We calculated the distance to the site's neighbours, change in volume per atom and density of states near the Fermi level of 15 point defects in crystals that contain tungsten with LAK, using VASP 6.6.1, and collected the results in the table below.

```
crystal     crystal structure                                                                 defect  mean distance to neighbours (Å)  change in volume (%)  DOS within 0.4 eV of the Fermi level (states/eV per atom)
Ni3W2Si              P6_3/mmc                                                                 25% Nb                             2.83                 2.370                                                       0.95
Re3W4                    I4mm                                                                 25% Ta                             2.82                 1.748                                                       0.65
PdIr2W                  P-6m2  Pt-doped, +0.75% biaxial strain in the (0001) plane, cell of 36 atoms                             2.84                −0.015                                                       0.65
W7Mo                    P-4m2                                                               7.14% Zr                             3.00                 1.999                                                       0.46
WN                    WC type                                                                12.5% B                             2.20                 0.920                                                       0.45
ZrWN2                   P-6m2                                             As-doped, cell of 32 atoms                             2.50                 4.810                                                       0.43
NbWSiC                   Pmm2                                             As-doped, cell of 32 atoms                             2.86                 0.354                                                       0.39
Ir3WO8                   Immm                                             Bi-doped, cell of 24 atoms                             2.25                 4.444                                                       0.37
W                         bcc                                                               12.5% Nb                             2.79                 1.375                                                       0.35
Ti4WC5                   R-3m                                                                  20% P                             2.51                 9.350                                                       0.34
NbAl6W                 P4/mmm                                                               8.33% Zn                             2.78                −0.323                                                       0.25
W3MoSi5Ge3                 Cm                                                               16.7% Zn                             2.67                −0.008                                                       0.24
WSiGe                      Cm                                                               16.7% Bi                             2.83                 4.868                                                       0.20
Al10WMo                  P312                                             Pb-doped, cell of 36 atoms                             2.89                 2.294                                                       0.19
W3Si5Ge                  Fmm2                                             Bi-doped, cell of 27 atoms                             2.76                 4.100                                                       0.14
```

The calculations placed Ti4WC5 with 20% P at the top of the range in change in volume per atom, with 9.350 %, and NbAl6W with 8.33% Zn at the bottom, with −0.323 %. No clear relation between the change in volume per atom and the distance to the site's neighbours was found in this table.